Films with (100) faces that contain arsenic, minimum direct gap, ionisation energy and electron affinity from calculation

For 10 films with (100) faces that contain arsenic, the minimum direct gap, ionisation energy and electron affinity given below were calculated with PBEsol using Quantum ESPRESSO 7.5.

| crystal | crystal structure | film | minimum direct gap (eV) | ionisation energy (eV) | electron affinity (eV) |
|---|---|---|---|---|---|
| Al2GaAs2P(100) | Imm2 | 5.9 Å | 0.58 | 5.328 | 5.11 |
| Ga3As2N(100) | Imm2 | 5.6 Å | 0.90 | 5.181 | 4.57 |
| In2BAs3(100) | Imm2 | 5.9 Å | 0.42 | 4.843 | 4.57 |
| In3AsN2(100) | Imm2 | 7.5 Å | 0.77 | 5.028 | 4.43 |
| GaIn2As2N(100) | Imm2 | 5.8 Å | 0.84 | 4.915 | 4.28 |
| Al2Ga2AsP2Cl3(100) | – | 10 Å, As at the surface | 1.49 | 5.362 | 4.06 |
| AlGa2In2As5(100) | Imm2 | 8.2 Å | 0.94 | 4.931 | 4.05 |
| GaIn2As3(100) | Imm2 | 8.4 Å | 0.93 | 4.923 | 3.99 |
| Ga2AsP(100) | Pmn2_1 | 3.9 Å | 1.72 | 5.403 | 3.76 |
| AlGa2AsP2(100) | I-4m2 | 3.9 Å | 1.77 | 5.465 | 3.74 |

A higher ionisation energy tends to go with a larger minimum direct gap. Although the ionisation energy of Al2GaAs2P(100) is higher than that of GaIn2As3(100) (5.328 eV against 4.923 eV), its minimum direct gap is smaller (0.58 eV against 0.93 eV). Of the crystals listed, AlGa2AsP2(100) has the highest ionisation energy (5.465 eV) and In2BAs3(100) the lowest ionisation energy (4.843 eV). For the 5 crystals that contain indium, the mean ionisation energy is 4.928 eV, against 5.348 eV for the others.